Listed in this table are 12 lead-doped crystals, together with their substitution energy and change in volume per atom. All values were calculated with PET-OMat-S using UPET 0.3.1.

```
crystal   crystal structure                                                               defect  substitution energy (eV)  change in volume (%)
LiCl              rock salt                                           Pb-doped, cell of 32 atoms                      4.44                   8.1
NaF               rock salt                                           Pb-doped, cell of 32 atoms                      4.19                   5.6
LaYAl2O6                R32                                           Pb-doped, cell of 40 atoms                      8.38                   5.4
Ga3AlN4               P-43m                                           Pb-doped, cell of 32 atoms                      5.60                   3.7
GaCuSe2               I-42d  Pb-doped, −1.6% biaxial strain in the (001) plane, cell of 32 atoms                      1.52                   2.8
AlBSb2                  R3m                                           Pb-doped, cell of 28 atoms                      1.36                   2.5
Nb3Ga                 Pm-3n                                           Pb-doped, cell of 32 atoms                      1.14                   1.6
Sr6TaO8               Fm-3m                                           Pb-doped, cell of 30 atoms                      2.49                   1.4
WMo2                   C2/m                                           Pb-doped, cell of 36 atoms                      2.94                   1.2
Nb                      bcc                                           Pb-doped, cell of 32 atoms                      0.59                   1.0
Ba4Bi3                I-43d                                           Pb-doped, cell of 28 atoms                      1.04                   0.3
GaCu2Bi               P-6m2                                           Pb-doped, cell of 32 atoms                      0.05                  -0.1
```

In general, a larger change in volume per atom is accompanied by a higher substitution energy, though the relation is not strict. An exception is found in Pb-doped AlBSb2 and Pb-doped WMo2. The change in volume per atom of Pb-doped AlBSb2 is larger (2.5 % against 1.2 %), but its substitution energy, at 1.36 eV, is lower than that of Pb-doped WMo2, at 2.94 eV. The change in volume per atom ranges from -0.1 % for Pb-doped GaCu2Bi to 8.1 % for Pb-doped LiCl.